### Crystals that contain nickel: linear thermal expansion coefficient at 300 K, Poisson's ratio and Debye temperature

Here we look at 8 crystals that contain nickel. Their linear thermal expansion coefficient at 300 K, Poisson's ratio and Debye temperature were calculated with PET-OMAD-S, using UPET, and are given in the table. Calculations like these do not tell us whether all of these crystals can actually be made, and some of them exist only on paper.

| crystal | linear thermal expansion at 300 K (×10⁻⁶/K) | Poisson's ratio | elastic Debye temperature (K) |
|---|---|---|---|
| Ni2SiGe3 (Pn-3m) | 14 | 0.37 | 308.8 |
| Ni3IrSi8 (Pm-3m) | 10 | 0.34 | 430.3 |
| AlNiCu (Imm2) | 13 | 0.34 | 413.4 |
| NbNi3 (I4/mmm) | 11 | 0.30 | 472.1 |
| Al4Ni3Os (Im-3m) | 11 | 0.29 | 470.5 |
| Hf2Ni2GeSn (P-4m2) | 8 | 0.27 | 336.1 |
| ZrTi3Ni4Sn4 (P-43m) | 9 | 0.27 | 387.9 |
| ZrHf3Ni4Sn4 (P-43m) | 8 | 0.26 | 331.8 |

The 3 crystals that contain tin have a mean linear thermal expansion coefficient at 300 K of 8 ×10⁻⁶/K, compared with 12 ×10⁻⁶/K for the others. When we compare the Poisson's ratio with the linear thermal expansion coefficient at 300 K, we see that a higher Poisson's ratio usually comes with a larger linear thermal expansion coefficient at 300 K. Ni3IrSi8 and NbNi3 depart from this pattern. The Poisson's ratio is higher for Ni3IrSi8 (0.34) than for NbNi3 (0.30), yet the linear thermal expansion coefficient at 300 K of Ni3IrSi8, at 10 ×10⁻⁶/K, is smaller than the 11 ×10⁻⁶/K found for NbNi3.